The table below lists the electron affinity, minimum direct gap and ionisation energy of 10 films that contain cadmium, calculated at the revPBE level with Quantum ESPRESSO. Structural relaxation was carried out separately, with PBEsol, prior to these calculations.

\begin{tabular}{lrrrrr}
\hline
crystal & crystal structure & film & electron affinity (eV) & minimum direct gap (eV) & ionisation energy (eV) \\
\hline
MgCdSeS(11-20) & P3m1 & 8.3 Å & 3.7 & 2.5 & 6.16 \\
CdHgS2(11-20) & – & 8 Å, S at the surface & 4.4 & 1.4 & 5.80 \\
CdHgSeS(11-20) & – & 8 Å, Se at the surface & 4.2 & 1.4 & 5.61 \\
ZnCdTeS(110) & – & 9 Å, S at the surface & 4.2 & 1.2 & 5.40 \\
ZnCdO2(010) & Pmc2\_1 & 18.0 Å & 5.0 & 0.4 & 5.36 \\
ZnCdTeSe(110) & – & 9 Å, Se at the surface & 4.0 & 1.4 & 5.35 \\
CdHgTeS(11-20) & – & 8 Å, Te at the surface & 3.8 & 1.5 & 5.30 \\
ZnCdTe2(110) & – & 9 Å, Te at the surface & 3.4 & 1.7 & 5.14 \\
CdTe(110) & zinc blende & 11.6 Å & 3.7 & 1.4 & 5.11 \\
CdSb(001) & Pbca & 17.1 Å & 3.8 & 0.6 & 4.29 \\
\hline
\end{tabular}

There is a general tendency for the electron affinity to be smaller where the minimum direct gap is larger. CdHgS2(11-20) and CdSb(001) are an exception: the minimum direct gap of CdHgS2(11-20) is larger (1.4 eV against 0.6 eV), but its electron affinity of 4.4 eV is larger than that of CdSb(001) (3.8 eV). CdHgTeS(11-20) and CdTe(110) should be flagged as well. In spite of the larger minimum direct gap of CdHgTeS(11-20) (1.5 eV, compared with 1.4 eV for CdTe(110)), the electron affinity of CdHgTeS(11-20) is larger, at 3.8 eV against 3.7 eV. For the 3 entries that contain selenium, the mean minimum direct gap is 1.8 eV. The remaining entries have a mean of 1.2 eV.